Using the unnamed code at the r2SCAN level, we computed the volume per atom and density of states at the Fermi level of 11 crystals that contain oxygen. The table collects these results. No calculation is behind the mean atomic mass. The formula of each crystal determines it.

```
crystal,volume per atom (Å³),mean atomic mass (u),DOS at the Fermi level (states/eV per atom)
HfRu2PbO6 (P4/mmm),11.7,68,0.606
BaCaMn2O6 (P4/mmm),11.2,38,0.070
Ti4In2BO (P-3m1),15.4,56,0.546
Ba2HfNbO6 (P4/mmm),14.2,64,0.259
CrReO6 (P4/mmm),12.4,42,0.289
Mg4CuO5 (I4/m),9.3,24,0.435
Zr3O (R-3c),18.0,72,0.335
Ti4In2SiO (P-3m1),16.6,58,0.751
ZnFeO2 (P4/mmm),9.8,38,0.597
VO (rock salt),9.0,33,1.158
Ca2ZrNbO6 (I4/m),12.8,36,0.272
```

The density of states at the Fermi level does not follow the volume per atom in any recognisable way in this set. Of the crystals in the table, VO has the highest density of states at the Fermi level, 1.158 states/eV per atom, and BaCaMn2O6 has the lowest, 0.070 states/eV per atom.